I calculated minimum direct gaps for 13 crystals of space group I-4 with mBJ, using VASP. The results are collected in the table below. Before these calculations, I had relaxed the crystal structures with PBE. The mean atomic mass is given by the formula and was not part of the calculations.

```
crystal,mean atomic mass (u),minimum direct gap (eV)
In2CdTe4,121.78,1.535
GaInAg2S4,66.07,1.709
Ga2CdTe4,108.89,1.794
Al2CdTe4,96.68,2.367
SiGeSn2O8,38.84,2.987
Hf5GeN8,76.94,3.036
YNbSi2O8,30.50,3.415
ZrHfTi2O8,41.12,4.227
Sr2WMoO8,48.59,4.528
LaLuNb2O8,52.31,4.827
Si5GeN8,23.22,4.909
Zr2SiGeO8,34.26,5.305
Hf2SiGeO8,48.81,6.327
```

In most cases a larger minimum direct gap goes along with a lower mean atomic mass. This does not hold for Hf2SiGeO8 and YNbSi2O8. Although Hf2SiGeO8 has the larger minimum direct gap (6.327 eV against 3.415 eV), its mean atomic mass of 48.81 u is higher than that of YNbSi2O8, 30.50 u. Comparing LaLuNb2O8 with SiGeSn2O8 gives another exception. LaLuNb2O8 has the larger minimum direct gap, 4.827 eV compared with 2.987 eV. Its mean atomic mass, however, is higher, with 52.31 u for LaLuNb2O8 and 38.84 u for SiGeSn2O8. For the series Al2CdTe4 2.367 eV, Ga2CdTe4 1.794 eV, In2CdTe4 1.535 eV, in which one element moves down its group, I find that the minimum direct gap decreases steadily. I find the largest minimum direct gap for Hf2SiGeO8 (6.327 eV) and the smallest for In2CdTe4 (1.535 eV). The 3 crystals that contain cadmium have a mean minimum direct gap of 1.899 eV. The others have a mean of 4.127 eV.